**Mean nearest-neighbour distance, bulk modulus and longitudinal speed of sound of crystals of space group P3m1 that contain selenium**

This table contains calculated values of mean nearest-neighbour distance, bulk modulus and longitudinal speed of sound for 9 crystals of space group P3m1 that contain selenium. The calculations used PET-OMAD-S and were carried out in UPET.

| crystal | mean nearest-neighbour distance (Å) | bulk modulus (GPa) | longitudinal speed of sound (km/s) |
|---|---|---|---|
| Zn2BeSeS2 | 2.230 | 75.3 | 5.397 |
| Pd4Te5Se3 | 2.613 | 71.4 | 3.550 |
| ZnCd5SeS5 | 2.495 | 59.8 | 4.123 |
| BeCd3Se2S2 | 2.403 | 59.2 | 4.080 |
| MgZnSeS | 2.418 | 57.5 | 4.822 |
| Cd2SeS | 2.553 | 54.9 | 3.777 |
| CdHgSeS | 2.559 | 53.5 | 3.308 |
| Zn3HgTe2Se2 | 2.547 | 50.4 | 3.358 |
| Hg6Te3Se2S | 2.679 | 44.9 | 2.785 |

Mean nearest-neighbour distance and longitudinal speed of sound tend to move in opposite directions in this table. The tendency does not hold for Pd4Te5Se3 compared with CdHgSeS. Although the mean nearest-neighbour distance of Pd4Te5Se3 is larger (2.613 Å against 2.559 Å), its longitudinal speed of sound, 3.550 km/s, is higher than the 3.308 km/s of CdHgSeS. Of all entries, Zn2BeSeS2 has the highest longitudinal speed of sound, 5.397 km/s, and Hg6Te3Se2S the lowest, 2.785 km/s.